Results for crystals that contain tellurium: volume per atom and density

We calculated the volume per atom and density of 6 crystals that contain tellurium with MACE-MPA-0, using MACE, and collected the results in this table. Unlike the other columns, the mean atomic mass is simply worked out from each formula.

\begin{tabular}{lrrr}
\hline
crystal & mean atomic mass (u) & volume per atom (Å³) & density (g/cm³) \\
\hline
Cd2BiTe6N (P31m) & 121 & 29.53 & 6.823 \\
Ge3SnTe4 (Cmmm) & 106 & 28.42 & 6.186 \\
GaInTe3 (R32) & 113 & 30.63 & 6.152 \\
YScAsTe (Cm) & 84 & 25.06 & 5.573 \\
NbAg3Te3Se (R3m) & 110 & 33.18 & 5.495 \\
Zn6TeSeS4 (R3) & 61 & 22.26 & 4.521 \\
\hline
\end{tabular}

The volume per atom ranges from 22.26 Å³ for Zn6TeSeS4 up to 33.18 Å³ for NbAg3Te3Se. On the whole, a higher mean atomic mass goes along with a larger volume per atom in this table. Not every pair fits. The mean atomic mass of Cd2BiTe6N is higher than that of NbAg3Te3Se (121 u against 110 u), and still the volume per atom of Cd2BiTe6N is smaller (29.53 Å³ against 33.18 Å³).